### Calculated density of states near the Fermi level, substitution energy and change in volume per atom for point defects in crystals that contain oxygen

Collected here are 9 point defects in crystals that contain oxygen together with their density of states near the Fermi level, substitution energy and change in volume per atom, as calculated in the unnamed plane-wave code with HSE06.

| crystal | crystal structure | defect | DOS within 0.4 eV of the Fermi level (states/eV per atom) | substitution energy (eV) | change in volume (%) |
|---|---|---|---|---|---|
| Ba2Nb5O9 | P4/mmm | La-doped, cell of 32 atoms | 0.1 | 0.397 | −0.65 |
| IrO2 | rutile | Ti-doped, cell of 24 atoms | 0.3 | −6.879 | 0.08 |
| RuO2 | P4_2/mnm | As-doped, cell of 24 atoms | 0.2 | −0.362 | −1.08 |
| La3GaO | Pm-3m | N-doped, cell of 35 atoms | 0.5 | 2.523 | 0.50 |
| SrCu2O3 | Cmmm | Li-doped, cell of 36 atoms | 0.2 | −2.274 | −0.35 |
| La2CuO4 | I4/mmm | Cl-doped, cell of 35 atoms | 0.1 | 1.318 | 2.85 |
| Sr2RuO4 | I4/mmm | P-doped, cell of 35 atoms | 0.2 | 5.198 | 4.12 |
| Zr4O | R-3 | Cl-doped, cell of 30 atoms | 0.5 | 4.532 | 2.42 |
| Ca3InO | Pm-3m | Hf-doped, cell of 35 atoms | 0.4 | 0.422 | −0.90 |

Crystals with a higher substitution energy tend to have a larger change in volume per atom as well. Not every pair fits, however. Compared with Ti-doped IrO2, Hf-doped Ca3InO has the higher substitution energy, 0.422 eV against −6.879 eV, and still its change in volume per atom of −0.90 % is smaller than the 0.08 % of Ti-doped IrO2. Each defect is neutral, and its energy assumes that atoms are exchanged with the pure elements.